# Crystals of space group P1 compared by density, formation energy, volume per atom and band gap

The table lists the density, formation energy, volume per atom and band gap of 13 crystals of space group P1, calculated with PBE in VASP.

```
crystal	density (g/cm³)	formation energy (eV/atom)	volume per atom (Å³)	band gap (eV)
Ba3SrIn4O10	5.95	-2.06	17.35	0.94
MgCr2P2O10	3.43	-2.19	11.30	0.21
Ga7Sb3As2P2	5.00	-0.25	25.25	0.20
Ca4Zr4S7O5	3.47	-2.31	19.87	2.05
GaIn3Se2S4	5.03	-0.47	23.12	0.00
ScAl5WO12	4.97	-2.80	9.77	2.96
MgZn3Ge2Sn2N8	5.75	-0.15	12.92	0.97
Li2In2SiGe3O12	4.57	-1.91	12.39	2.67
Si10GeSn8C	4.42	0.21	24.69	0.00
Na7AgB4O10	2.97	-1.96	12.02	2.68
Mg4Hf2SiSnN8	5.57	-1.03	13.29	2.32
GaIn3Se3S3	5.21	-0.46	23.82	0.00
AlGaBiP	5.26	-0.12	26.55	0.00
```

Among the 4 crystals that contain gallium, the band gap averages 0.05 eV, and among the others it averages 1.64 eV. In most of the table, where the band gap is larger, the volume per atom is smaller. The tendency does not hold for Mg4Hf2SiSnN8 and MgCr2P2O10. The band gap of Mg4Hf2SiSnN8, 2.32 eV, is larger than that of MgCr2P2O10, 0.21 eV, but its volume per atom, 13.29 Å³, is larger than the 11.30 Å³ of MgCr2P2O10. With PBE, calculated band gaps usually come out smaller than measured values.